For 14 point defects in crystals that contain selenium, the maximum shift of a host atom and maximum gap near the Fermi level were calculated with PBE+D3(BJ) in GPAW and are given in the table.

| crystal | crystal structure | defect | max. shift of a host atom (Å) | max. gap near the Fermi level (eV) |
|---|---|---|---|---|
| ZrSe2 | CdI2 type | Se-on-Zr antisite, +0.75% biaxial strain in the (0001) plane, cell of 27 atoms | 0.06 | 0.3 |
| Ga2TeSe | P-3m1 | Se-on-Ga antisite (next to 1 Ga and 3 Te), cell of 32 atoms | 1.34 | 0.3 |
| ZrHfSe2S2 | Pm | Hf interstitial, cell of 25 atoms | 0.21 | 0.3 |
| ZrSnSe2S2 | Pm | O interstitial, cell of 25 atoms | 1.32 | 0.3 |
| Mo2SeS3 | P3m1 | O interstitial, cell of 25 atoms | 1.50 | 0.4 |
| InSe | P-6m2 | Se vacancy (site 1 of 2), cell of 31 atoms | 0.28 | 0.4 |
| Se | P3_221 | F interstitial, cell of 28 atoms | 0.37 | 0.4 |
| Ga3Se2S | Cm | S vacancy (site 1 of 2), cell of 35 atoms | 0.42 | 0.4 |
| GaSe | P6_3mc | Se vacancy (site 3 of 4), cell of 47 atoms | 0.38 | 0.4 |
| W4SeS7 | P3m1 | S vacancy (site 5 of 7), cell of 47 atoms | 0.05 | 0.4 |
| W4TeSe7 | P3m1 | Te interstitial, cell of 37 atoms | 1.84 | 0.5 |
| WMoSe4 | P-3m1 | H interstitial, cell of 37 atoms | 0.04 | 0.5 |
| Ga4TeSe3 | P3m1 | Te-on-Se antisite (site 3 of 3), cell of 32 atoms | 0.06 | 0.5 |
| W2SeS3 | P3m1 | F interstitial, cell of 25 atoms | 0.96 | 0.6 |

No systematic connection between the maximum gap near the Fermi level and the maximum shift of a host atom can be made out from the values listed. The maximum shift of a host atom ranges from 0.04 Å for the H interstitial in WMoSe4 to 1.84 Å for the Te interstitial in W4TeSe7. For the 3 crystals that contain tellurium, the maximum shift of a host atom averages 1.08 Å. The remaining crystals average 0.51 Å.